Listed here are 9 crystals that contain carbon, each with its formation energy and volume per atom as calculated in GPAW 26.7.0 at the r2SCAN level.

```
crystal	structure	formation energy (eV/atom)	volume per atom (Å³)
LuB2C2	P4/mbm	-0.525	9.69
SiP2C	P2_1	0.461	14.49
Hf2TiC3	P-3m1	-1.059	11.78
Ta2VMoC2	P3m1	-0.533	12.77
Zr3HfC2N2	Cmmm	-1.565	12.41
TaC	WC type	-0.290	11.51
ZnBC	P-6m2	0.267	10.61
NbAl3C4	Cmmm	0.144	10.10
Ti2MoSiC2	P-6m2	-0.726	11.91
```

SiP2C shows the largest volume per atom in this set, 14.49 Å³, and LuB2C2 the smallest, 9.69 Å³. No clear trend links the formation energy to the volume per atom in the data shown here. LuB2C2 and Ta2VMoC2 have nearly the same formation energy, −0.525 eV/atom and −0.533 eV/atom, yet their volume per atom differs clearly, at 9.69 Å³ and 12.77 Å³.